**Exercise: ionisation energy, minimum direct gap and electron affinity of films that contain silicon**

The ionisation energy, minimum direct gap and electron affinity of 16 films that contain silicon are given below. These values come from calculations with WC in GPAW 26.7.0. The crystal structures were relaxed beforehand with r2SCAN.

```
crystal          crystal structure              film  ionisation energy (eV)  minimum direct gap (eV)  electron affinity (eV)
SiGeO4(100)                   Cmmm             6.1 Å                   8.135                     3.27                   4.867
SiO2(0001)                  P3_221             5.5 Å                   8.027                     3.88                   4.250
SnSiO4(010)               P2_12_12             4.9 Å                   7.934                     2.99                   4.945
ZrSiO4(110)               I4_1/amd             9.4 Å                   7.795                     4.33                   3.607
TiSiO4(010)                 Pmc2_1            15.3 Å                   6.507                     3.12                   3.384
Al2SiGeO7(010)                  Cm             3.9 Å                   5.689                     1.25                   4.437
LiSi2N3(110)                Cmc2_1            13.8 Å                   5.467                     3.90                   1.761
BeSiAs2(110)                 I-42d             7.5 Å                   5.248                     1.00                   4.743
CdSiTeC(11-20)                 R3m             7.8 Å                   5.101                     0.72                   4.392
Si3GeSn2(11-20)               P3m1   4.1 Å, H-capped                   4.932                     1.98                   2.956
SiC(10-10)                wurtzite  10.7 Å, H-capped                   4.910                     2.95                   2.293
SiGe(010)                     Ama2  11.1 Å, H-capped                   4.671                     1.10                   3.575
Si4GeSn(010)                  Imm2  12.0 Å, H-capped                   4.102                     0.40                   3.702
HfSiC2(11-20)                 P3m1             8.4 Å                   3.860                     1.36                   2.642
Mg2Si(110)            antifluorite             4.5 Å                   3.809                     0.59                   3.222
BaMgSi(100)                 P4/nmm             4.6 Å                   1.988                     0.55                   1.576
```

Next we compare the minimum direct gap with the ionisation energy. Crystals with a larger minimum direct gap mostly have a higher ionisation energy as well. An example against the trend is LiSi2N3(110) compared with SnSiO4(010). With 3.90 eV against 2.99 eV, LiSi2N3(110) has the larger minimum direct gap. Its ionisation energy, however, is lower: 5.467 eV against 7.934 eV. Compare SiO2(0001) and LiSi2N3(110). Their minimum direct gaps are nearly equal, 3.88 eV and 3.90 eV. Their ionisation energies differ clearly, 8.027 eV against 5.467 eV.